**The elastic constant C13, shear modulus and Poisson's ratio of crystals of two elements**

Calculated elastic constant C13, shear modulus and Poisson's ratio are given for 12 crystals of two elements. The calculations were done with PBE in CP2K 2026.2. The mean atomic mass was not calculated here. It is given by the chemical formula alone.

```json
[
  {"crystal": "SiGe9 (R3m)", "C13 (GPa)": 25, "mean atomic mass (u)": 68.18, "shear modulus (GPa)": 45.0, "Poisson's ratio": 0.20},
  {"crystal": "FeSi2 (P4/mmm)", "C13 (GPa)": 96, "mean atomic mass (u)": 37.34, "shear modulus (GPa)": 124.2, "Poisson's ratio": 0.22},
  {"crystal": "SnO2 (P4_2/mnm)", "C13 (GPa)": 110, "mean atomic mass (u)": 50.24, "shear modulus (GPa)": 79.3, "Poisson's ratio": 0.28},
  {"crystal": "WMo3 (P4/mmm)", "C13 (GPa)": 171, "mean atomic mass (u)": 117.92, "shear modulus (GPa)": 129.2, "Poisson's ratio": 0.30},
  {"crystal": "TaSi2 (P6_222)", "C13 (GPa)": 87, "mean atomic mass (u)": 79.04, "shear modulus (GPa)": 143.2, "Poisson's ratio": 0.19},
  {"crystal": "TaTe4 (P4/mcc)", "C13 (GPa)": 9, "mean atomic mass (u)": 138.27, "shear modulus (GPa)": 18.8, "Poisson's ratio": 0.25},
  {"crystal": "SiO2 (rutile)", "C13 (GPa)": 174, "mean atomic mass (u)": 20.03, "shear modulus (GPa)": 196.9, "Poisson's ratio": 0.20},
  {"crystal": "AlAs (wurtzite)", "C13 (GPa)": 30, "mean atomic mass (u)": 50.95, "shear modulus (GPa)": 39.4, "Poisson's ratio": 0.25},
  {"crystal": "ZnO (P4_2/mnm)", "C13 (GPa)": 103, "mean atomic mass (u)": 40.69, "shear modulus (GPa)": 34.7, "Poisson's ratio": 0.37},
  {"crystal": "Lu2O3 (R-3)", "C13 (GPa)": 62, "mean atomic mass (u)": 79.59, "shear modulus (GPa)": 72.7, "Poisson's ratio": 0.26},
  {"crystal": "ZnCl2 (I-42d)", "C13 (GPa)": 7, "mean atomic mass (u)": 45.43, "shear modulus (GPa)": 5.7, "Poisson's ratio": 0.18},
  {"crystal": "LaC2 (I4/mmm)", "C13 (GPa)": 27, "mean atomic mass (u)": 54.31, "shear modulus (GPa)": 33.1, "Poisson's ratio": 0.34}
]
```

The shear modulus ranges from 5.7 GPa for ZnCl2 to 196.9 GPa for SiO2. The shear modulus and the elastic constant C13 tend to rise together. A higher shear modulus is mostly found with a higher elastic constant C13.

One exception is TaSi2 compared with SnO2: TaSi2 has the higher shear modulus of the two (143.2 GPa against 79.3 GPa), yet its elastic constant C13 is lower (87 GPa against 110 GPa). If only the 4 crystals that contain silicon are taken, the mean shear modulus is 127.3 GPa. For the others, the mean is 51.6 GPa.